### Formation energy and mean nearest-neighbour distance of crystals that contain lanthanum

Let me start with what is in the table: 15 crystals that contain lanthanum and their formation energy and mean nearest-neighbour distance, each value from a VASP calculation with r2SCAN.

```
crystal        structure  formation energy (eV/atom)  mean nearest-neighbour distance (Å)
KLaHf2O6           Fm-3m                     -3.5584                               2.2177
LaTaO4            P2_1/c                     -3.4595                               2.0328
La2ScGaO6          Fm-3m                     -3.3474                               2.1189
SrLaNb2O6          I-42m                     -3.1061                               2.1564
LaScTiSnO6         F-43m                     -3.0921                               2.1263
LaTaSiGeO8         I-4m2                     -2.8074                               1.7884
Ba2LaTaCu2O8      P4/mmm                     -2.6865                               2.1459
Ca2LaRuO6           C2/m                     -2.6468                               2.0834
LaFeBi2O6             R3                     -1.9162                               2.1381
LaTa2AlS8             C2                     -1.2716                               2.3825
LiLaCu2P2          P-3m1                     -0.9308                               2.5165
LaGa2               Imma                     -0.7144                               2.8151
LaRhSn3             I4mm                     -0.7028                               2.7456
LaBi3         Cu3Au type                     -0.6129                               3.5409
La3Pb         Cu3Au type                     -0.4939                               3.5943
```

Broadly, crystals with a larger mean nearest-neighbour distance also have a higher formation energy, though not every pair follows this. Take KLaHf2O6 and Ca2LaRuO6, though. The mean nearest-neighbour distance of KLaHf2O6 is larger, 2.2177 Å to 2.0834 Å, but its formation energy, at -3.5584 eV/atom, is lower than the -2.6468 eV/atom of Ca2LaRuO6. If we look down the formation energy column, La3Pb has the highest formation energy, -0.4939 eV/atom, while KLaHf2O6 has the lowest formation energy, -3.5584 eV/atom. Similar mean nearest-neighbour distance doesn't mean similar formation energy, as La2ScGaO6 (2.1189 Å) and LaFeBi2O6 (2.1381 Å) show with a formation energy of -3.3474 eV/atom and -1.9162 eV/atom respectively. Whether all of these crystals can be made is not something these calculations show, and some are known only on paper.